# Computed net spin moment per atom outside the frozen 4f shells and volume per atom for a set of crystals that contain praseodymium

The net spin moment per atom outside the frozen 4f shells and volume per atom shown for these 10 crystals that contain praseodymium are calculated values, obtained with PBE in VASP.

| crystal | net moment per atom, without frozen 4f (μB) | volume per atom (Å³) |
|---|---|---|
| Pr6Ni3Sn14 (Pmm2) | 0.00 | 25.4 |
| PrVSb3 (Pbcm) | 0.00 | 25.5 |
| Pr4TbNi2Sb (I4/mcm) | 0.00 | 26.9 |
| PrMnSn4 (P2/m) | 0.00 | 25.8 |
| Pr4TmFe10As10 (I4/m) | 0.00 | 16.6 |
| PrCr3B3 (P6_3/mmc) | 0.05 | 13.4 |
| PrMnGa3 (P4/mmm) | 0.19 | 19.4 |
| Pr3Mn7C2 (P-3m1) | 0.99 | 15.0 |
| Pr6Fe16Ge7 (Fm-3m) | 1.02 | 16.5 |
| Pr4DyFe25 (Cmmm) | 1.72 | 14.9 |

A larger net spin moment per atom outside the frozen 4f shells generally goes with a smaller volume per atom here, although individual crystals may not follow it. Pr6Fe16Ge7 and PrCr3B3 do not fit the pattern. The net spin moment per atom outside the frozen 4f shells of Pr6Fe16Ge7, 1.02 μB, is larger than that of PrCr3B3, 0.05 μB, but its volume per atom is larger: 16.5 Å³ versus 13.4 Å³. Splitting the table helps: the 3 entries that contain iron average 0.91 μB in net spin moment per atom outside the frozen 4f shells, the remaining ones 0.18 μB.